**Calculated maximum atomic spin moment, density of states near the Fermi level and degree of spin polarisation near the Fermi level of crystals that contain nickel**

Below are the maximum atomic spin moment, density of states near the Fermi level and degree of spin polarisation near the Fermi level of 9 crystals that contain nickel. They were calculated, not measured. The method was PBE, and the program was GPAW. The crystal structures had been relaxed with PBEsol before these calculations.

```
crystal   structure  max. spin moment of an atom (μB)  DOS within 0.2 eV of the Fermi level (states/eV per atom)  degree of spin polarisation (%)
NaNiTe2        C2/c                               0.2                                                      0.748                             13.6
Co2NiRu        P3m1                               1.7                                                      1.160                             28.4
MnCoNiPt       Pmmm                               2.8                                                      1.062                             34.2
AlNi6Cu      P4/mmm                               0.5                                                      1.022                             40.8
Fe2CoNi5     P4/mmm                               2.8                                                      0.598                             49.8
FeNiPt2      P4/mmm                               3.1                                                      0.818                             53.9
FeCoNi2       F-43m                               2.6                                                      1.051                             66.7
Co2NiCu        Cmmm                               1.7                                                      1.123                             71.2
Co2NiPd        Cmmm                               1.8                                                      1.083                             74.0
```

The density of states near the Fermi level ranges from 0.598 states/eV per atom for Fe2CoNi5 to 1.160 states/eV per atom for Co2NiRu. No clear tendency links the density of states near the Fermi level to the degree of spin polarisation near the Fermi level here. Taken together, the 3 crystals that contain iron average 0.822 states/eV per atom in density of states near the Fermi level. The remaining crystals average 1.033 states/eV per atom.